We calculated the minimum direct gaps of 11 crystals that contain oxygen with LDA+U, using VASP, and collect the results here. The crystal structures were relaxed beforehand with PBE. The mean atomic mass is included for reference and follows from the formula, not from any calculation.

\begin{tabular}{lrrr}
\hline
crystal & structure & mean atomic mass (u) & minimum direct gap (eV) \\
\hline
W2MoO9 & Cmmm & 50.6 & 0.5 \\
Rh2O3 & R-3c & 50.8 & 0.8 \\
TaNbV2O10 & Amm2 & 38.3 & 1.7 \\
BaSrTi2O6 & Fm-3m & 41.7 & 2.2 \\
ZrTiPb2O6 & P4/mmm & 64.9 & 2.2 \\
Ga2O3 & R-3c & 37.5 & 2.6 \\
Sr2ZrTiO6 & P4/mmm & 41.0 & 2.7 \\
Si3SnO8 & C2/m & 27.6 & 3.0 \\
Sr2HfTiO6 & Amm2 & 49.8 & 3.4 \\
Si3GeO8 & C2/m & 23.7 & 3.5 \\
ZrTiO4 & Pmn2\_1 & 33.8 & 3.6 \\
\hline
\end{tabular}

Of all the crystals listed, ZrTiO4 has the largest minimum direct gap (3.6 eV) and W2MoO9 the smallest (0.5 eV). As a rule, the minimum direct gap is smaller where the mean atomic mass is higher, with some exceptions. The trend does not hold for Sr2HfTiO6 and TaNbV2O10. With 49.8 u against 38.3 u, Sr2HfTiO6 has the higher mean atomic mass, and still its minimum direct gap, at 3.4 eV, is larger than that of TaNbV2O10, at 1.7 eV. ZrTiPb2O6 and W2MoO9 also go against the tendency. The mean atomic mass of ZrTiPb2O6 is higher (64.9 u against 50.6 u), but its minimum direct gap (2.2 eV) is larger than that of W2MoO9 (0.5 eV). The mean atomic mass of W2MoO9 (50.6 u) is close to that of Sr2HfTiO6 (49.8 u), yet their minimum direct gap differs clearly, at 0.5 eV and 3.4 eV.